**Calculated minimum direct gap and electron affinity of sheets that contain calcium**

This data set lists the minimum direct gap and electron affinity of 6 sheets that contain calcium, all calculated with PBE+D3(BJ) in the unnamed code.

| crystal | form | minimum direct gap (eV) | electron affinity (eV) |
|---|---|---|---|
| CaBiS2F | 2 layers | 0.548 | 4.4 |
| CaAsTe3 | 3 layers | 0.615 | 4.8 |
| CaCdI4 | 3 layers | 2.516 | 4.1 |
| CaPb3I8 | 2 layers | 2.874 | 3.6 |
| CaCdBr4 | 3 layers | 3.272 | 4.2 |
| CaHBr | 2 layers | 4.234 | 2.7 |

- Among the crystals listed, the largest minimum direct gap belongs to CaHBr (4.234 eV) and the smallest minimum direct gap to CaBiS2F (0.548 eV).
- A larger minimum direct gap mostly goes together with a smaller electron affinity in this set, with some exceptions.
- Set against CaBiS2F, CaAsTe3 breaks the pattern: with 0.615 eV its minimum direct gap is larger than the 0.548 eV of CaBiS2F, but with 4.8 eV its electron affinity is larger than the 4.4 eV of CaBiS2F.